For 13 crystals of space group P-3m1, the bulk modulus and elastic constant C11 were calculated with SevenNet-l3i5, using SevenNet 0.13.0. The results are collected in the following table.

| crystal | bulk modulus (GPa) | C11 (GPa) |
|---|---|---|
| ZrWMo2N4 | 394 | 477 |
| Zr2HfN3 | 247 | 413 |
| Zr5TiN6 | 247 | 399 |
| Hf2TiC2N | 236 | 428 |
| La2YAl3O9 | 198 | 368 |
| Ce2SnO6 | 181 | 255 |
| Ni2Pd | 174 | 276 |
| TiAl4C4 | 168 | 331 |
| Ba2SrTi3O9 | 163 | 300 |
| LaYMn2O6 | 144 | 198 |
| Cu2SiSnO4 | 143 | 151 |
| Al2SnPbO6 | 127 | 162 |
| Sr2MnSnO6 | 69 | 117 |

The values of the bulk modulus spanned the range between Sr2MnSnO6, with 69 GPa, and ZrWMo2N4, with 394 GPa. The bulk modulus and the elastic constant C11 went largely together: a higher bulk modulus usually came with a higher elastic constant C11. One exception was Ce2SnO6: its bulk modulus was higher than that of TiAl4C4 (181 GPa against 168 GPa), yet its elastic constant C11, 255 GPa, was lower than the 331 GPa of TiAl4C4. The 3 crystals that contain zirconium had a mean bulk modulus of 296 GPa, the others one of 160 GPa.